The values of minimum direct gaps shown here for 9 crystals of space group R3c were obtained from calculations with HSE06, run in the unnamed plane-wave code. All crystals were first relaxed with PBEsol, and the calculations were then performed on the relaxed structures. The mean atomic mass is not a result of the calculations, but follows directly from the chemical formula.

| crystal | minimum direct gap (eV) | mean atomic mass (u) |
|---|---|---|
| MgTiO3 | 5.348 | 24.03 |
| AlGaO3 | 5.867 | 28.94 |
| YScO3 | 6.323 | 36.37 |
| AlInO3 | 4.101 | 37.96 |
| YInO3 | 4.258 | 50.34 |
| LaYO3 | 6.045 | 55.16 |
| MgPbO3 | 2.070 | 55.90 |
| AlBiO3 | 4.013 | 56.79 |
| LuYO3 | 6.077 | 62.37 |

Among these crystals, YScO3 has the largest minimum direct gap, 6.323 eV, and MgPbO3 has the smallest, 2.070 eV. The minimum direct gap and the mean atomic mass vary largely independently of one another across the table. Among the 4 crystals that contain yttrium, the minimum direct gap averages 5.676 eV. For the remaining crystals, the average is 4.280 eV.